The table lists the density and estimated Vickers hardness of 13 crystals that contain aluminium, which we calculate with PET-OMat-S+D3(BJ) in UPET.

| crystal | density (g/cm³) | estimated Vickers hardness (GPa) |
|---|---|---|
| AlIn4As5 (I-4m2) | 5.237 | 4.1 |
| Al2Ga2In2Sb5As (Pm) | 5.135 | 3.8 |
| InAlSb2 (P-4m2) | 5.012 | 3.3 |
| AlGa4As5 (I-4) | 4.930 | 6.0 |
| Al5Ga3Sb8 (Cm) | 4.712 | 4.3 |
| AlIn4AsP4 (Cm) | 4.574 | 4.9 |
| AlGaSbP (Pmm2) | 4.260 | 5.5 |
| Al2InAsP2 (I-4m2) | 3.725 | 5.6 |
| Al3In2AsP4 (R3m) | 3.718 | 5.6 |
| Al3As2P (P6_3mc) | 3.309 | 6.3 |
| Al2BAsP2 (I-4m2) | 3.135 | 7.9 |
| Al2AsP (R3m) | 3.092 | 6.4 |
| Al5B2P7 (Imm2) | 2.542 | 9.0 |

Al5B2P7 has the highest estimated Vickers hardness in the table (9.0 GPa), and InAlSb2 has the lowest estimated Vickers hardness (3.3 GPa). A higher estimated Vickers hardness largely goes together with a lower density, though not for every pair of crystals. The tendency does not hold for AlGa4As5 and AlGaSbP. With an estimated Vickers hardness of 6.0 GPa, AlGa4As5 exceeds AlGaSbP (5.5 GPa) in this respect, but its density of 4.930 g/cm³ is higher than that of AlGaSbP, which is 4.260 g/cm³. The comparison of AlIn4As5 with InAlSb2 yields another exception. Here AlIn4As5 shows the higher estimated Vickers hardness, 4.1 GPa against 3.3 GPa, and nonetheless its density is higher, 5.237 g/cm³ against 5.012 g/cm³.